Comparison of band gap, effective electron mass and density across crystals of space group R-3m

Each row gives the calculated band gap, effective electron mass and density for one of 6 crystals of space group R-3m. The calculations used MS2, run in GPAW.

| crystal | band gap (eV) | electron mass (mₑ) | density (g/cm³) |
|---|---|---|---|
| KLaSe2 | 2.53 | 0.6 | 4.34 |
| NaLaSe2 | 2.38 | 0.6 | 4.71 |
| ScAgO2 | 2.22 | 0.6 | 5.57 |
| LaAgO2 | 2.99 | 0.6 | 6.01 |
| InAgO2 | 0.31 | 0.3 | 7.20 |
| LuAgO2 | 2.12 | 0.5 | 8.45 |

A larger band gap generally goes with a larger effective electron mass. No crystal in the table exceeds the band gap of LaAgO2, which is 2.99 eV. None falls below that of InAgO2, which is 0.31 eV.